For 15 crystals that contain chromium I calculated the Young's modulus and bulk modulus with PET-OMat-S, running the calculations in UPET 0.3.1. The table lists the results. The mean atomic mass follows from the chemical formula alone, so it is not a computed result.

```
crystal,structure,Young's modulus (GPa),bulk modulus (GPa),mean atomic mass (u)
Cr4AlGeC2,P-6m2,243,173,41.5
Li3CrS4,P-43m,12,12,25.1
CrFe2,Fmmm,236,153,54.6
CrCoGe2,P2_1,188,140,64.0
HfCr2N3,I4/mmm,254,200,54.1
V3CrO6,R3,212,193,30.1
Ta4Cr3WN8,P-6m2,410,274,73.5
Hf2CrCN2,P3m1,346,225,74.8
KYCr2O6,P4/mmm,162,156,32.8
Cr2WMoN4,Cm,474,311,55.0
VCr3C4,Pmmm,449,274,31.9
Cr3RuAs4,P2/m,127,108,69.6
Ta2Nb2CrWN6,P-6,325,276,72.3
CrCd2FePt2,R3m,21,91,120.5
Ti4Ta2CrAlC4,P-3m1,289,200,56.7
```

- The Young's modulus is highest for Cr2WMoN4, at 474 GPa, and lowest for Li3CrS4, at 12 GPa.
- Most crystals with a higher Young's modulus also come out with a higher bulk modulus.
- Against this tendency, the bulk modulus of Ta4Cr3WN8 (274 GPa) is lower than that of Ta2Nb2CrWN6 (276 GPa), although Ta4Cr3WN8 has a higher Young's modulus (410 GPa against 325 GPa).
- The mean Young's modulus comes to 403 GPa over the 3 crystals that contain tungsten, and to 212 GPa over all others.